The density of states near the Fermi level and mean nearest-neighbour distance of crystals of three elements

The calculations cover 6 crystals of three elements. They were run with PBE in CP2K. The table collects the resulting density of states near the Fermi level and mean nearest-neighbour distance.

\begin{tabular}{lrr}
\hline
crystal & DOS within 0.2 eV of the Fermi level (states/eV per atom) & mean nearest-neighbour distance (Å) \\
\hline
Si4GeC (P3m1) & 0.0 & 2.1875 \\
TiSnS4 (Cmmm) & 0.2 & 2.4537 \\
Ni4SiGe3 (Cm) & 0.4 & 2.4144 \\
NaLi2Ga2 (I4/mmm) & 0.4 & 2.6996 \\
LiY2Si2 (P4/mbm) & 0.6 & 2.7015 \\
ZrTiCu (I4mm) & 0.6 & 2.7473 \\
\hline
\end{tabular}

The density of states near the Fermi level and the mean nearest-neighbour distance tend to go together. A higher density of states near the Fermi level mostly comes with a larger mean nearest-neighbour distance. Compare Ni4SiGe3 with TiSnS4. The density of states near the Fermi level of Ni4SiGe3 is higher, 0.4 states/eV per atom against 0.2 states/eV per atom. But the mean nearest-neighbour distance of Ni4SiGe3 is smaller, 2.4144 Å against 2.4537 Å.